## Band gaps of crystals that contain chlorine

Below are band gaps of 13 crystals that contain chlorine. We calculated them with Quantum ESPRESSO at the PBE level. We did not relax the structures again here. They had already been relaxed with PBEsol. Note on the mass column: these values come from the formulas, not from the calculations.

\begin{tabular}{lrr}
\hline
crystal & band gap (eV) & mean atomic mass (u) \\
\hline
NaAgCl2 (P4/mmm) & 1.33 & 50.44 \\
Cu2NCl (P3m1) & 0.00 & 44.14 \\
Na2CuCl3 (P-3m1) & 1.76 & 35.98 \\
Au2BrCl (Amm2) & 0.00 & 127.32 \\
Cs2TiBr3Cl3 (R3m) & 1.67 & 73.31 \\
CsSnCl3 (cubic perovskite) & 0.64 & 71.59 \\
Mg3PCl3 (Pm-3m) & 2.36 & 30.03 \\
PbCl2 (Pnma) & 3.87 & 92.70 \\
Rb5Br2Cl3 (Immm) & 4.57 & 69.35 \\
KHgCl3 (cubic perovskite) & 0.00 & 69.21 \\
Sc2CuAgCl8 (P-4) & 2.19 & 45.41 \\
Rb2PtCl4 (P4/mmm) & 1.98 & 72.55 \\
Ti2NCl (P-3m1) & 0.00 & 36.30 \\
\hline
\end{tabular}

The table shows no clear link between band gap and mean atomic mass.